## Comparing crystals that contain selenium by volume per atom and shear modulus

Here are 18 crystals that contain selenium, each with its volume per atom and shear modulus as calculated using MACE-MPA-0 in MACE 0.3.16.

<table>
<tr><th>crystal</th><th>structure</th><th>volume per atom (Å³)</th><th>shear modulus (GPa)</th></tr>
<tr><td>LiY3Se2S3</td><td>P-62m</td><td>35.79</td><td>5</td></tr>
<tr><td>ZrSnPb2Se6</td><td>Cm</td><td>34.82</td><td>6</td></tr>
<tr><td>In2TeSe</td><td>Pmn2_1</td><td>31.76</td><td>10</td></tr>
<tr><td>SnPb3Se4</td><td>Cmmm</td><td>29.59</td><td>21</td></tr>
<tr><td>TaNbSe5</td><td>Imma</td><td>28.29</td><td>23</td></tr>
<tr><td>Na4BiSb3Se8</td><td>R-3m</td><td>26.71</td><td>19</td></tr>
<tr><td>Mg4CdTe4Se</td><td>R-3m</td><td>25.97</td><td>22</td></tr>
<tr><td>Mg3Se2S</td><td>Cmc2_1</td><td>25.87</td><td>17</td></tr>
<tr><td>LiInTeSe</td><td>P3m1</td><td>24.69</td><td>13</td></tr>
<tr><td>MgZn3Se4</td><td>Pmm2</td><td>24.57</td><td>23</td></tr>
<tr><td>Zn3Be3Te4Se2</td><td>P1</td><td>24.17</td><td>29</td></tr>
<tr><td>Sc2AlGaSe6</td><td>R3</td><td>23.65</td><td>27</td></tr>
<tr><td>AsSe</td><td>rock salt</td><td>21.98</td><td>22</td></tr>
<tr><td>Mn4TeSe3</td><td>Pmm2</td><td>20.97</td><td>24</td></tr>
<tr><td>Ta3Se3S</td><td>Cm</td><td>19.08</td><td>57</td></tr>
<tr><td>IrRuSe4</td><td>P2_1/c</td><td>18.32</td><td>102</td></tr>
<tr><td>WSeO6</td><td>P4/mmm</td><td>13.61</td><td>95</td></tr>
<tr><td>FeH2SeO5</td><td>C2/c</td><td>11.71</td><td>19</td></tr>
</table>

As a loose trend, the volume per atom is smaller in those crystals whose shear modulus is higher. The trend is not without exceptions. The shear modulus of Zn3Be3Te4Se2 is higher than that of FeH2SeO5, 29 GPa compared with 19 GPa, but the volume per atom of Zn3Be3Te4Se2 is larger: 24.17 Å³ against 11.71 Å³. Of all the crystals here, IrRuSe4 has the highest shear modulus, at 102 GPa, and LiY3Se2S3 the lowest shear modulus, at 5 GPa.